Crystals that contain germanium: minimum direct gap and elastic constant C11

We report here the minimum direct gap and elastic constant C11 of 13 crystals that contain germanium, each calculated with GFN1-xTB in tblite.

\begin{tabular}{lrrr}
\hline
crystal & structure & minimum direct gap (eV) & C11 (GPa) \\
\hline
SiGe7 & P-43m & 0.194 & 104.44 \\
SiGe3 & P-4m2 & 0.271 & 125.27 \\
SiGe2 & P3m1 & 0.732 & 127.49 \\
Si7Ge3 & R3m & 0.893 & 144.46 \\
SiGe & P-6m2 & 1.180 & 133.74 \\
TiGe3C4 & P3m1 & 1.316 & 292.61 \\
GeC & R-3m & 1.329 & 282.84 \\
Ge5PbC6 & P3m1 & 1.846 & 289.04 \\
SiGe & zinc blende & 1.857 & 114.17 \\
Si5GeN8 & R-3m & 2.217 & 478.08 \\
GeC & wurtzite & 2.982 & 317.38 \\
GeC & zinc blende & 3.019 & 265.83 \\
GeSnC14 & P-42m & 3.368 & 608.49 \\
\hline
\end{tabular}

Crystals with a higher elastic constant C11 tend to have a larger minimum direct gap as well. One departure from this trend involves Si7Ge3 and SiGe (zinc blende): although the elastic constant C11 of Si7Ge3 is higher (144.46 GPa versus 114.17 GPa), its minimum direct gap, 0.893 eV, is smaller than that of SiGe (zinc blende), 1.857 eV. Of all entries, GeSnC14 has the highest elastic constant C11 (608.49 GPa) and SiGe7 the lowest (104.44 GPa). Of the crystals in the table, 6 contain carbon. Their mean elastic constant C11 is 342.70 GPa, whereas that of the others is 175.38 GPa.